### Summary of work function, mean nearest-neighbour distance and layer spacing for sheets that contain sulfur

Calculations with optB88-vdW, carried out in CP2K 2026.2, provide the work function, mean nearest-neighbour distance and layer spacing of the 6 sheets that contain sulfur listed below.

```
crystal      form  work function (eV)  mean nearest-neighbour distance (Å)  layer spacing (Å)
ZrSnS4   5 layers                 6.6                                2.581               5.80
NbS2     2 layers                 6.4                                2.489               6.07
NbWS4    2 layers                 6.1                                2.434               6.07
Nb2PdS6  2 layers                 5.9                                2.432               5.90
ReMoS4   2 layers                 4.7                                2.406               6.20
VWS4     2 layers                 6.0                                2.378               6.09
```

Of the crystals in the table, ZrSnS4 has the largest mean nearest-neighbour distance, at 2.581 Å, and VWS4 has the smallest, at 2.378 Å. As a rule, though not without exceptions, the crystals with the larger mean nearest-neighbour distance are also those with the larger work function. This does not hold for Nb2PdS6 and VWS4. The mean nearest-neighbour distance is 2.432 Å for Nb2PdS6 and 2.378 Å for VWS4, whereas the work function is 5.9 eV for Nb2PdS6 and 6.0 eV for VWS4, so that the work function of Nb2PdS6 is smaller.